Calculated values of distance to the site's neighbours and change in volume per atom follow for 14 point defects in crystals that contain silicon. Method: r2SCAN. Program: VASP 6.6.1.

```json
[
  {"crystal": "ZrTiSi4", "crystal structure": "F222", "defect": "Nb-doped, cell of 36 atoms", "mean distance to neighbours (Å)": 2.7135, "change in volume (%)": -1.212},
  {"crystal": "Mg14SiSb", "crystal structure": "P-6m2", "defect": "2.38% Li", "mean distance to neighbours (Å)": 3.1292, "change in volume (%)": -0.396},
  {"crystal": "Si5SnC6", "crystal structure": "P3m1", "defect": "N-doped, cell of 48 atoms", "mean distance to neighbours (Å)": 1.9492, "change in volume (%)": -0.386},
  {"crystal": "ZrSiO4", "crystal structure": "I4_1/amd", "defect": "12.5% Sc", "mean distance to neighbours (Å)": 2.2339, "change in volume (%)": 0.085},
  {"crystal": "WSi2", "crystal structure": "P6_222", "defect": "5.56% N", "mean distance to neighbours (Å)": 2.6031, "change in volume (%)": 0.210},
  {"crystal": "Si4Sn", "crystal structure": "C2/m", "defect": "16.7% Bi", "mean distance to neighbours (Å)": 2.6925, "change in volume (%)": 0.457},
  {"crystal": "SiC", "crystal structure": "rock salt", "defect": "6.25% Al", "mean distance to neighbours (Å)": 2.0787, "change in volume (%)": 0.507},
  {"crystal": "Pt2Ir2Si3Ge", "crystal structure": "Pm", "defect": "8.33% As", "mean distance to neighbours (Å)": 2.6322, "change in volume (%)": 0.730},
  {"crystal": "Si", "crystal structure": "diamond", "defect": "3.12% Al", "mean distance to neighbours (Å)": 2.4269, "change in volume (%)": 0.804},
  {"crystal": "TiSi2", "crystal structure": "Fddd", "defect": "25% Nb", "mean distance to neighbours (Å)": 2.6958, "change in volume (%)": 0.940},
  {"crystal": "TiRuSi", "crystal structure": "Pnma", "defect": "25% Al", "mean distance to neighbours (Å)": 2.6496, "change in volume (%)": 1.724},
  {"crystal": "Pt3SiGe", "crystal structure": "Cmcm", "defect": "Sb-doped, cell of 30 atoms", "mean distance to neighbours (Å)": 2.6720, "change in volume (%)": 1.802},
  {"crystal": "NiRuSiGe", "crystal structure": "P2_1", "defect": "25% Au", "mean distance to neighbours (Å)": 2.7435, "change in volume (%)": 3.117},
  {"crystal": "Si7Ge", "crystal structure": "Cm", "defect": "14.3% Mg", "mean distance to neighbours (Å)": 2.6621, "change in volume (%)": 7.447}
]
```

Mg14SiSb with 2.38% Li has the largest distance to the site's neighbours in the table, at 3.1292 Å. N-doped Si5SnC6 has the smallest, at 1.9492 Å. In this table the distance to the site's neighbours and the change in volume per atom show no clear relation. TiSi2 with 25% Nb (2.6958 Å) and Si7Ge with 14.3% Mg (2.6621 Å) are close in distance to the site's neighbours. Their change in volume per atom values, 0.940 % and 7.447 %, are well apart.